Band gaps of crystals of space group P3m1

The rows hold 11 crystals of space group P3m1. Their band gaps are calculated values, obtained with WC in GPAW. PBE was used for the relaxation that preceded these calculations. The mean atomic mass was not computed. It is read off the chemical formula.

```
crystal   band gap (eV)  mean atomic mass (u)
TiSiC2             1.08                    25
MgZnO2             1.63                    30
RbKGeF6            5.82                    35
ZrSiC2             1.06                    36
SiSnC2             1.02                    43
LaYO3              3.95                    55
HfSiC2             1.04                    58
MgHgO2             0.00                    64
Ga3Sb2As           0.00                    88
ZnPbSeS            0.74                    96
PtTeSe             0.00                   134
```

Replacing one element by the next in its group gives TiSiC2 1.08 eV, ZrSiC2 1.06 eV, HfSiC2 1.04 eV. The band gap decreases each time. Sort the rows by band gap, and the mean atomic mass mostly falls. RbKGeF6 and TiSiC2 go against this. RbKGeF6 has the larger band gap (5.82 eV against 1.08 eV) but the higher mean atomic mass (35 u against 25 u). LaYO3 and ZrSiC2 are another exception. LaYO3 has the larger band gap, 3.95 eV against 1.06 eV. Yet its mean atomic mass is higher, 55 u against 36 u.